**Films that contain arsenic, density of states near the Fermi level and surface energy**

Here are calculated density of states near the Fermi level and surface energy for 20 films that contain arsenic. The calculations were done with PBEsol in VASP 6.6.1.

| crystal | crystal structure | film | DOS within 0.2 eV of the Fermi level (states/eV per atom) | surface energy (J/m²) |
|---|---|---|---|---|
| InAs(001) | rock salt | 8.5 Å | 0.600 | 0.470 |
| Mn2BiAs(11-20) | P-6m2 | 3.8 Å | 0.755 | 0.698 |
| SrAg2As2(100) | P4/nmm | 6.6 Å | 0.489 | 0.784 |
| Ba2AuPtAs2(11-20) | P-6m2 | 8.8 Å | 0.595 | 0.801 |
| PtAs2(001) | C2/m | 11.0 Å | 0.422 | 0.825 |
| ScTaGa2As2(110) | F222 | 8.8 Å | 0.279 | 0.860 |
| SrNi2As2(101) | I4/mmm | 11.4 Å | 0.615 | 0.913 |
| InBAsN(11-20) | R3m | 5.2 Å | 0.127 | 0.947 |
| AlB2AsP2(11-20) | P3m1 | 5.0 Å | 0.377 | 0.965 |
| GaCuPtAs(11-20) | P3m1 | 7.6 Å | 0.419 | 0.976 |
| BaRh2AsP(100) | I4mm | 7.9 Å | 0.346 | 1.033 |
| Cu2As(100) | P4/nmm | 7.5 Å | 0.510 | 1.042 |
| NiAs(10-10) | NiAs type | 9.4 Å | 0.684 | 1.049 |
| In2WMoAs2(010) | C2/m | 8.3 Å | 0.630 | 1.086 |
| Ni2AsP(010) | C2/m | 8.7 Å | 0.466 | 1.154 |
| YCuAs2(100) | P4/nmm | 7.7 Å | 0.358 | 1.261 |
| TaGaAs(001) | C2 | 4.5 Å | 0.510 | 1.486 |
| NiRhAs(100) | P4/nmm | 7.1 Å | 0.599 | 1.762 |
| V3Si4As2(001) | C222 | 12.9 Å | 0.594 | 2.047 |
| ZrRuAs(10-10) | P-62m | 5.7 Å | 0.744 | 2.304 |

Of all entries, Mn2BiAs(11-20) has the highest density of states near the Fermi level, at 0.755 states/eV per atom, and InBAsN(11-20) has the lowest, at 0.127 states/eV per atom. Between density of states near the Fermi level and surface energy there is no clear pattern in this table. I would not tell Mn2BiAs(11-20) and ZrRuAs(10-10) apart by density of states near the Fermi level (0.755 states/eV per atom and 0.744 states/eV per atom), but their surface energy values, 0.698 J/m² and 2.304 J/m², differ clearly.